For 17 potassium-doped crystals, the change in volume per atom, distance to the site's neighbours and substitution energy were calculated with PET-OMat-S, using UPET. The results are collected in the following table.

| crystal | crystal structure | defect | change in volume (%) | mean distance to neighbours (Å) | substitution energy (eV) |
|---|---|---|---|---|---|
| CsF | rock salt | K-doped, cell of 32 atoms | −1.899 | 2.88 | 0.048 |
| NaTiCu3Se4 | P-43m | K-doped, cell of 36 atoms | 2.362 | 2.90 | 0.326 |
| BaCu2O2 | I4_1/amd | K-doped, cell of 30 atoms | −0.390 | 2.91 | 2.069 |
| Sr2ZrHfO6 | I4/m | K-doped, cell of 40 atoms | 0.308 | 2.92 | 3.390 |
| Ba2ZnTeO6 | Fm-3m | K-doped, cell of 30 atoms | −0.449 | 2.95 | 4.172 |
| BaSrNb2O6 | Fm-3m | K-doped, cell of 40 atoms | −0.296 | 2.97 | 0.852 |
| Sr3AlO4F | I4/mcm | K-doped, cell of 36 atoms | 1.285 | 2.99 | 3.008 |
| Ba3Zr2HfO9 | P4/mmm | K-doped, cell of 30 atoms | −0.394 | 3.02 | 3.723 |
| SrB6 | Pm-3m | K-doped, cell of 56 atoms | 0.213 | 3.09 | 2.494 |
| LiGa2AgTe4 | I-4 | K-doped, cell of 32 atoms | 3.644 | 3.19 | −0.562 |
| LaAu | Cmcm | K-doped, cell of 24 atoms | 0.814 | 3.36 | 1.451 |
| BaCaAl8 | Cmmm | K-doped, cell of 40 atoms | −0.524 | 3.50 | 1.364 |
| BaSrPt2As2 | P-3m1 | K-doped, cell of 24 atoms | −0.151 | 3.52 | 1.691 |
| BaMg2Bi2 | P-3m1 | K-doped, cell of 30 atoms | −0.157 | 3.61 | 1.359 |
| Th3Na | Cu3Au type | K-doped, cell of 32 atoms | 0.923 | 3.62 | 1.170 |
| SrPtSi | P2_13 | K-doped, cell of 24 atoms | 0.451 | 3.69 | 1.465 |
| RbBi2 | cubic Laves | K-doped, cell of 24 atoms | 0.036 | 4.01 | −0.057 |

Between the change in volume per atom and the substitution energy, no clear relation could be made out for these crystals. Of all the crystals listed, K-doped LiGa2AgTe4 had the largest change in volume per atom and K-doped CsF the smallest.

The defects were neutral, and their energies referred to atoms exchanged with the pure elements.